For 12 crystals of space group P-3m1, the degree of spin polarisation near the Fermi level and maximum atomic spin moment were calculated with PBE. The program used was Quantum ESPRESSO 7.5. The table below shows the results.

```
crystal,degree of spin polarisation (%),max. spin moment of an atom (μB)
K2MnAuCl6,74.0,3.90
MnNi2O3,6.5,3.76
MnCo2RuPb2,15.3,3.47
HfMnIn2Si2,30.9,3.46
TiCrS2,10.7,3.05
Fe3Co2Ni,76.2,2.82
Fe2Si,47.0,2.62
Co3Ni2Pd,71.3,1.83
Na2VF6,100.0,0.79
YTiAl2O6,100.0,0.72
Cu2Ru3,3.2,0.72
Al3Co,24.4,0.60
```

Of all crystals in the table, K2MnAuCl6 has the largest maximum atomic spin moment and Al3Co the smallest. The maximum atomic spin moment does not follow the degree of spin polarisation near the Fermi level in any clear way for these crystals. The 4 crystals that contain manganese have a mean maximum atomic spin moment of 3.65 μB. The mean for the other crystals is 1.64 μB.